**Defect formation energy and maximum shift of a host atom of point defects in crystals that contain nickel**

For 11 point defects in crystals that contain nickel, we calculated the defect formation energy and maximum shift of a host atom with SevenNet-l3i5 in SevenNet, and the results are collected in the table below.

\begin{tabular}{lrrrr}
\hline
crystal & crystal structure & defect & defect formation energy (eV) & max. shift of a host atom (Å) \\
\hline
FeNiPd2 & P2/m & Ni-on-Pd antisite (next to 2 Fe, 4 Ni and 6 Pd), cell of 32 atoms & -0.04 & 0.093 \\
Ni & I4/mmm & H interstitial, +1.5\% biaxial strain in the (001) plane, cell of 28 atoms & 0.15 & 0.038 \\
CoNi3Si8 & Pmmm & Ni interstitial, cell of 25 atoms & 0.17 & 0.144 \\
NiS & R3m & Ni interstitial, cell of 31 atoms & 0.42 & 0.298 \\
Fe2Ni3Pt3 & P-4m2 & Ni-on-Fe antisite (next to 4 Ni and 8 Pt), −2\% biaxial strain in the (001) plane, cell of 32 atoms & 0.55 & 0.089 \\
Ni6SiGe & P4/mmm & Ge-on-Ni antisite (next to 8 Ni and 4 Si), cell of 32 atoms & 0.57 & 0.168 \\
Ni2B & I4/mcm & B-on-Ni antisite, cell of 24 atoms & 0.92 & 0.341 \\
Ni3PtSi4 & Pm & Ni vacancy (site 3 of 3), cell of 31 atoms & 1.49 & 0.089 \\
Ni2Pt2SiGe3 & Pm & Ge-on-Ni antisite (next to 4 Ge, 4 Pt and 2 Si), cell of 32 atoms & 1.62 & 0.242 \\
Co2NiSi6 & P-3m1 & Si vacancy (next to 3 Co, 1 Ni and 6 Si), cell of 35 atoms & 1.68 & 0.041 \\
ZrNi2 & cubic Laves & Ni vacancy, cell of 23 atoms & 1.92 & 0.058 \\
\hline
\end{tabular}

The Ni vacancy in ZrNi2 shows the highest defect formation energy in the set, 1.92 eV, and the Ni-on-Pd antisite in FeNiPd2 the lowest, -0.04 eV. For these crystals, knowing the defect formation energy gives little indication of the maximum shift of a host atom.

Defect energies are reported for neutral defects, with atoms exchanged with the pure elements.